## Computed band gap, ionisation energy, electron affinity and surface energy for a set of films with (0001) faces that contain oxygen

This table shows the band gap, ionisation energy, electron affinity and surface energy of 8 films with (0001) faces that contain oxygen. None of the values is measured: all were calculated in Quantum ESPRESSO with PBE.

| crystal | crystal structure | film | band gap (eV) | ionisation energy (eV) | electron affinity (eV) | surface energy (J/m²) |
|---|---|---|---|---|---|---|
| Y2O3(0001) | P-3m1 | 11.8 Å | 4.098 | 6.3 | 2.223 | 0.706 |
| La2O3(0001) | P-3m1 | 18.5 Å | 3.993 | 5.5 | 1.540 | 0.639 |
| MgSnO3(0001) | R-3 | 19.0 Å | 2.720 | 6.1 | 3.398 | 0.835 |
| SiO2(0001) | P3_121 | 12.9 Å | 3.714 | 8.4 | 4.647 | 2.192 |
| Cu3AgO2(0001) | R-3m | 12.5 Å | 0.853 | 5.3 | 4.462 | 0.175 |
| Ga2O3(0001) | R-3c | 4.5 Å | 2.288 | 6.2 | 3.915 | 0.972 |
| TiZnO3(0001) | R-3 | 4.7 Å | 2.906 | 6.0 | 3.143 | 0.517 |
| Lu2O3(0001) | P-3m1 | 17.3 Å | 3.961 | 6.6 | 2.627 | 0.801 |

Among the crystals in the table, SiO2(0001) has the highest surface energy (2.192 J/m²), and Cu3AgO2(0001) has the lowest surface energy (0.175 J/m²). There is a tendency in the table for the surface energy to be higher where the ionisation energy is higher. The tendency is not without exceptions. Compare Y2O3(0001) with MgSnO3(0001): the ionisation energy of Y2O3(0001), 6.3 eV, is higher than the 6.1 eV of MgSnO3(0001), and yet the surface energy of Y2O3(0001), 0.706 J/m², is lower than that of MgSnO3(0001), 0.835 J/m².